Computed Young's moduli of crystals of two elements

This table holds Young's moduli of 12 crystals of two elements. None of it is measured. I calculated everything with CHGNet 0.3.0 in the chgnet package. Unlike the other columns, the mean atomic mass needs no calculation. The formula gives it.

<table>
<tr><th>crystal</th><th>mean atomic mass (u)</th><th>Young's modulus (GPa)</th></tr>
<tr><td>Au3Pd (P-6m2)</td><td>174</td><td>21</td></tr>
<tr><td>ZrAu2 (I4/mmm)</td><td>162</td><td>28</td></tr>
<tr><td>HfV (CsCl type)</td><td>115</td><td>56</td></tr>
<tr><td>GeTe (rock salt)</td><td>100</td><td>14</td></tr>
<tr><td>HfCo2 (cubic Laves)</td><td>99</td><td>95</td></tr>
<tr><td>CaPd5 (P6/mmm)</td><td>95</td><td>81</td></tr>
<tr><td>ScAg (CsCl type)</td><td>76</td><td>16</td></tr>
<tr><td>NbSi2 (P6_222)</td><td>50</td><td>77</td></tr>
<tr><td>GeC (rock salt)</td><td>42</td><td>249</td></tr>
<tr><td>Ga2O3 (R-3c)</td><td>37</td><td>148</td></tr>
<tr><td>Al2O3 (R-3)</td><td>20</td><td>244</td></tr>
<tr><td>Si3N4 (Fd-3m)</td><td>20</td><td>360</td></tr>
</table>

A higher Young's modulus tends to go with a lower mean atomic mass, though not in every case. Compare HfV and ScAg. The Young's modulus of HfV is higher (56 GPa against 16 GPa), but its mean atomic mass, 115 u, is higher than that of ScAg, 76 u. Si3N4 has the highest Young's modulus in the table, 360 GPa. GeTe has the lowest, 14 GPa.